For each of the 8 crystals that contain zinc below, the formation energy and band gap were calculated with PBE, using GPAW 26.7.0.

| crystal | formation energy (eV/atom) | band gap (eV) |
|---|---|---|
| Zn2BrN (P3m1) | -0.170 | 0.157 |
| ZnSnAsP (Pmm2) | -0.194 | 0.000 |
| Zn3Ga2Pt3 (Pm) | -0.448 | 0.000 |
| MnZnTeO (P3m1) | -0.560 | 0.000 |
| Zn2CdSnO4 (P4mm) | -0.960 | 0.000 |
| Zn2CdSnO4 (C2/m) | -1.026 | 0.846 |
| Mg3ZnSeS3 (Amm2) | -1.240 | 2.378 |
| Zn2WMoO8 (I-4) | -1.774 | 2.616 |

Crystals with a higher formation energy generally have a smaller band gap, though not without exception. Zn2BrN and MnZnTeO run against this trend. The formation energy of Zn2BrN is higher (-0.170 eV/atom versus -0.560 eV/atom), while its band gap is larger (0.157 eV versus 0.000 eV).